For 7 crystals that contain indium, the bulk modulus and lattice thermal conductivity at 300 K given here were obtained from calculations with r2SCAN, performed in the unnamed code.

| crystal | structure | bulk modulus (GPa) | lattice thermal conductivity at 300 K (W/(m K)) |
|---|---|---|---|
| In2AsP | P3m1 | 63 | 38 |
| InP | zinc blende | 68 | 78 |
| MgIn2O4 | spinel | 148 | 25 |
| Ga3InAs4 | P-43m | 68 | 23 |
| InN | wurtzite | 140 | 131 |
| Al2GaInSb4 | P-4m2 | 52 | 20 |
| Ga2InAs2P | P3m1 | 69 | 19 |

The lattice thermal conductivity at 300 K does not follow the bulk modulus in any recognizable way across the crystals listed. Of all the entries, MgIn2O4 shows the highest bulk modulus (148 GPa), while Al2GaInSb4 shows the lowest bulk modulus (52 GPa). Among the crystals in the table, 3 contain gallium. Their mean bulk modulus is 63 GPa, compared with 105 GPa for the remainder.